## Gap between filled and empty levels and substitution energy of point defects in crystals that contain sodium

The table below holds 10 point defects in crystals that contain sodium. Its columns give the gap between filled and empty levels and substitution energy. The values come from calculations with r2SCAN in GPAW.

```
crystal   crystal structure                      defect  gap between filled and empty levels (eV)  substitution energy (eV)
NaYS2                  R-3m  Cd-doped, cell of 28 atoms                                       0.0                       2.9
Na3BiO4                P2/c  Hg-doped, cell of 32 atoms                                       0.0                       3.0
Na4HgP2                R-3m  Sn-doped, cell of 28 atoms                                       0.0                       1.7
Na2Zn2O3           P4_32_12  Cl-doped, cell of 28 atoms                                       0.0                       2.2
NaLuS2                 R-3m  Bi-doped, cell of 28 atoms                                       0.0                       5.0
NaNbS2             P6_3/mmc  Li-doped, cell of 32 atoms                                       0.8                      -0.1
NaAlI4                 Pnma   K-doped, cell of 24 atoms                                       4.1                      -0.6
Na5BrCl4               R-3m  Li-doped, cell of 30 atoms                                       5.1                       0.2
NaCl              rock salt  Br-doped, cell of 32 atoms                                       5.9                       0.4
Rb2NaYF6              Fm-3m  Sc-doped, cell of 40 atoms                                       7.6                       0.1
```

The 3 crystals that contain sulfur have a mean gap between filled and empty levels of 0.3 eV. The others have a mean of 3.2 eV. A larger gap between filled and empty levels usually means a lower substitution energy in this table. The link is a tendency, not an exact one. One exception is Br-doped NaCl against Li-doped NaNbS2. Br-doped NaCl has the larger gap between filled and empty levels (5.9 eV against 0.8 eV). Yet its substitution energy is higher: 0.4 eV against -0.1 eV.

Two conventions apply. The defects are neutral. Their energies refer to exchange of atoms with the pure elements.